Band gap, mean nearest-neighbour distance, ionisation energy and electron affinity of films that contain strontium

Calculations with r2SCAN+D3(BJ) in the unnamed code give the band gap, mean nearest-neighbour distance, ionisation energy and electron affinity of the 9 films that contain strontium shown in the table.

| crystal | crystal structure | film | band gap (eV) | mean nearest-neighbour distance (Å) | ionisation energy (eV) | electron affinity (eV) |
|---|---|---|---|---|---|---|
| SrO2(100) | Cmcm | 10.3 Å | 3.017 | 1.8200 | 4.3 | 1.3 |
| SrCaO4(100) | I422 | 12.1 Å | 2.929 | 1.8222 | 4.0 | 1.0 |
| RbSrCO3F(11-20) | P-6m2 | 5.3 Å | 4.228 | 1.8382 | 5.4 | 1.2 |
| Sr2HfSnO6(100) | I4/m | 11.3 Å | 3.333 | 2.1144 | 6.3 | 3.0 |
| Sr2SnO4(110) | Cmce | 13.0 Å | 2.934 | 2.1365 | 5.5 | 2.5 |
| Sr2N(11-20) | R-3m | 7.6 Å | 0.169 | 2.3741 | 2.1 | 2.0 |
| SrAgBiSe3(010) | P2_1/m | 4.2 Å | 1.901 | 2.6930 | 5.3 | 3.4 |
| Sr5TeSe4(001) | I4/m | 12.6 Å | 2.581 | 3.1038 | 4.7 | 2.2 |
| SrCaSbI(110) | P4/mmm | 16.5 Å | 0.585 | 3.1832 | 3.6 | 3.0 |

Crystals with a larger band gap tend to have a higher ionisation energy as well. Compare SrO2(100) and SrAgBiSe3(010): the band gap is 3.017 eV for SrO2(100) and 1.901 eV for SrAgBiSe3(010), so SrO2(100) has the larger band gap. Its ionisation energy, however, is lower: 4.3 eV against 5.3 eV.